# Calculated band gap and effective hole mass for single layers

Listed below are band gap and effective hole mass of 12 single layers. All values were calculated with LDA using FLEUR MaX-R8.1. Structures come from an earlier relaxation with PBE+D3(BJ).

```
crystal  band gap (eV)  hole mass (mₑ)
CdCl2             3.68            1.04
PbI2              2.44            1.11
CdI2              2.26            0.69
SnSe2             0.63            0.35
MoS2              1.78            0.57
WSeS              1.76            0.47
WS2               1.91            0.42
HfSeS             0.59            0.19
ZrNCl             1.87            3.57
MoSeS             1.68            0.67
WSe2              1.62            0.45
HfS2              1.03            0.23
```

- Of all entries, ZrNCl has the largest effective hole mass (3.57 mₑ) and HfSeS the smallest (0.19 mₑ).
- Crystals with a larger band gap mostly have a larger effective hole mass as well.
- An exception is WS2. Its band gap, 1.91 eV, is larger than that of MoSeS, 1.68 eV, but its effective hole mass, 0.42 mₑ, is smaller than the 0.67 mₑ of MoSeS.
- CdCl2 and ZrNCl are also an exception: CdCl2 has the larger band gap (3.68 eV against 1.87 eV), yet its effective hole mass is smaller (1.04 mₑ against 3.57 mₑ).